Values of density of states near the Fermi level and net spin moment per atom for films with (010) faces

We calculated density of states near the Fermi level and net spin moment per atom for 9 films with (010) faces. The method was PBEsol and the program was the unnamed code. The results are collected in the table below.

```
crystal	crystal structure	film	DOS within 0.2 eV of the Fermi level (states/eV per atom)	net moment per atom (μB)
Ti3CrN4(010)	C2/m	5.9 Å	0.473	0.224
Zr2Ti2VN5(010)	Imm2	6.5 Å	0.520	0.000
Ti3CrCN3(010)	Cm	4.5 Å	0.538	0.046
MnCrAs2(010)	Pmc2_1	18.2 Å	0.645	0.865
Fe3NiSi2(010)	Amm2	5.8 Å	0.713	0.995
AlFeCo(010)	–	8 Å, Al at the surface	0.791	1.163
FeCo(010)	Imma	5.9 Å	0.800	2.225
Fe2Ni(010)	Immm	6.8 Å	1.049	2.033
CoPt2Rh(010)	C2/m	8.1 Å	1.632	0.762
```

Most crystals with a higher density of states near the Fermi level also have a larger net spin moment per atom. This is a tendency, not a strict rule. Not every pair fits. Compare CoPt2Rh(010) (density of states near the Fermi level 1.632 states/eV per atom, net spin moment per atom 0.762 μB) with AlFeCo(010) (density of states near the Fermi level 0.791 states/eV per atom, net spin moment per atom 1.163 μB). The density of states near the Fermi level is higher for CoPt2Rh(010), and yet the net spin moment per atom is smaller. Of all the crystals here, FeCo(010) has the largest net spin moment per atom, with 2.225 μB. The smallest net spin moment per atom is found for Zr2Ti2VN5(010), with 0.000 μB.